The table lists mean nearest-neighbour distance and band gap for 11 crystals that contain scandium, calculated at the PBE level with VASP.

```
crystal    structure  mean nearest-neighbour distance (Å)  band gap (eV)
CaLa2Sc        P-3m1                                 3.50            0.0
ScTi6Sn6      P6/mmm                                 2.88            0.0
ScTi3Al12       P4mm                                 2.78            0.0
Sc2NbVSi4         Pm                                 2.52            0.0
ScGaAu2S4      P-3m1                                 2.36            0.8
ScF3           Fm-3m                                 2.32            3.3
Sc3GaN4         Cmmm                                 2.21            0.5
Sc2CdO4       spinel                                 2.15            2.7
Sc5Al3N8          Pm                                 2.14            0.5
Sc2GaInO6      P-3m1                                 2.09            2.0
ScZnTlO4         R3m                                 2.07            0.9
```

Where the mean nearest-neighbour distance is larger, the band gap is mostly smaller. The tendency does not hold for ScF3 and Sc5Al3N8. With a larger mean nearest-neighbour distance (2.32 Å against 2.14 Å), ScF3 still has a larger band gap (3.3 eV against 0.5 eV). The mean nearest-neighbour distance barely separates ScGaAu2S4 (2.36 Å) from ScF3 (2.32 Å). The band gap does: 0.8 eV against 3.3 eV. Averaged over the 3 crystals that contain oxygen, the band gap is 1.9 eV, compared with 0.6 eV for the rest.